## Computed volume per atom, c-axis Drude plasma energy and product of resistivity and mean free path for a set of elemental crystals

For 9 elemental crystals, the volume per atom, c-axis Drude plasma energy and product of resistivity and mean free path were calculated with WC, using SIESTA, and are listed below.

```
crystal        volume per atom (Å³)  c-axis Drude plasma energy (eV)  resistivity × mean free path (×10⁻¹⁶ Ω m²)
Al (hcp)                       16.3                             13.2                                         4.8
Sn (I4_1/amd)                  27.5                              8.5                                         8.4
Na (bcc)                       36.4                              6.2                                        14.1
Cd (hcp)                       20.5                              8.9                                        12.2
Ag (hcp)                       16.9                              9.1                                         8.3
In (I4/mmm)                    26.2                             10.3                                         7.1
Mg (hcp)                       22.5                              8.2                                         9.6
Li (bcc)                       20.1                              6.8                                         9.4
Zn (hcp)                       13.5                             11.1                                         9.1
```

The product of resistivity and mean free path is largest for Na, at 14.1 ×10⁻¹⁶ Ω m², and smallest for Al, at 4.8 ×10⁻¹⁶ Ω m². Ordering the crystals by c-axis Drude plasma energy shows that the product of resistivity and mean free path is generally smaller where the c-axis Drude plasma energy is higher. Compared with Li, Cd has a higher c-axis Drude plasma energy (8.9 eV against 6.8 eV) but a product of resistivity and mean free path that is larger (12.2 ×10⁻¹⁶ Ω m² against 9.4 ×10⁻¹⁶ Ω m²). This pair runs against the tendency.